Shear modulus, mean nearest-neighbour distance, longitudinal speed of sound and Debye temperature in a set of crystals that contain lithium

The table below gives the shear modulus, mean nearest-neighbour distance, longitudinal speed of sound and Debye temperature of 12 crystals that contain lithium, calculated with r2SCAN in the unnamed code.

| crystal | structure | shear modulus (GPa) | mean nearest-neighbour distance (Å) | longitudinal speed of sound (km/s) | elastic Debye temperature (K) |
|---|---|---|---|---|---|
| CaLi | CsCl type | 8.5 | 3.4681 | 4.8 | 276.34 |
| Li2MgHg | P4/mmm | 19.3 | 2.9565 | 3.3 | 237.84 |
| Li4MgHg3 | Im-3m | 17.1 | 2.8528 | 2.8 | 190.53 |
| LiIn2Rh | Heusler | 41.7 | 2.7991 | 4.4 | 290.66 |
| LiIn2BiSeS | Imm2 | 15.7 | 2.5987 | 3.2 | 186.05 |
| LiPd2Si | Heusler | 46.8 | 2.5567 | 5.2 | 346.08 |
| LiNi8 | I4/mmm | 90.1 | 2.4346 | 5.9 | 497.25 |
| LiCoIrSi | F-43m | 125.2 | 2.4303 | 6.0 | 507.05 |
| LiAlCo4Se8 | F-43m | 41.5 | 2.3804 | 4.9 | 336.60 |
| LiCoIrSi | P3m1 | 129.8 | 2.3587 | 6.0 | 515.94 |
| Ba2LiRuO6 | Fm-3m | 49.5 | 2.1042 | 5.2 | 401.57 |
| Li2PtO2 | Immm | 47.8 | 1.9552 | 4.7 | 379.99 |

On the whole, the mean nearest-neighbour distance and the shear modulus move in opposite directions: a larger mean nearest-neighbour distance mostly goes with a lower shear modulus. Compare LiCoIrSi (F-43m) with Li2PtO2: the mean nearest-neighbour distance is 2.4303 Å for LiCoIrSi (F-43m) and 1.9552 Å for Li2PtO2, so LiCoIrSi (F-43m) has the larger mean nearest-neighbour distance. Its shear modulus, however, is higher, 125.2 GPa against 47.8 GPa. A further case is Li2MgHg compared with LiIn2BiSeS. Although Li2MgHg has the larger mean nearest-neighbour distance (2.9565 Å versus 2.5987 Å), its shear modulus is higher, at 19.3 GPa versus 15.7 GPa. The crystals LiAlCo4Se8 and LiCoIrSi (P3m1) have nearly the same mean nearest-neighbour distance (2.3804 Å and 2.3587 Å), but clearly different values of the shear modulus: 41.5 GPa and 129.8 GPa.